Crystals that contain nickel: density, volume per atom and density of states near the Fermi level

In this section we compare 10 crystals that contain nickel. With PBEsol in VASP 6.6.1, we calculate their density, volume per atom and density of states near the Fermi level, which the table lists.

```
crystal,structure,density (g/cm³),volume per atom (Å³),DOS within 0.2 eV of the Fermi level (states/eV per atom)
Al5CoNi2Pt2,C2/m,9.135,12.75,0.42
NiCu5AgPt,Pmm2,11.396,12.37,0.48
Ni4Ru5,I4/mmm,11.245,12.14,1.14
LaNi2Si3,P6/mmm,6.376,14.78,0.47
FeCo2Ni,I-4m2,9.135,10.56,0.85
LaNi2PbS6,Fm-3m,6.006,18.13,0.66
FeNi2Sn3,Cmmm,8.771,16.70,0.62
ZrNiSi2,Pmc2_1,5.814,14.72,0.57
Fe4CoNiPt2,Amm2,12.527,12.12,1.01
Ti6ZnNi,Pm-3,5.713,14.94,1.30
```

As a rule, the table shows a lower density for crystals whose volume per atom is larger. The trend breaks for FeNi2Sn3 and ZrNiSi2. Although the volume per atom of FeNi2Sn3 is larger (16.70 Å³, compared with 14.72 Å³ for ZrNiSi2), the density of FeNi2Sn3 is higher (8.771 g/cm³, compared with 5.814 g/cm³). Although its atoms take up more room, FeNi2Sn3 is denser than ZrNiSi2 because its mean atomic mass is higher (88.23 u compared with 51.52 u). Density equals mean atomic mass over volume per atom, so this difference decides the result. The highest density we find is that of Fe4CoNiPt2, 12.527 g/cm³, and the lowest density is that of Ti6ZnNi, 5.713 g/cm³.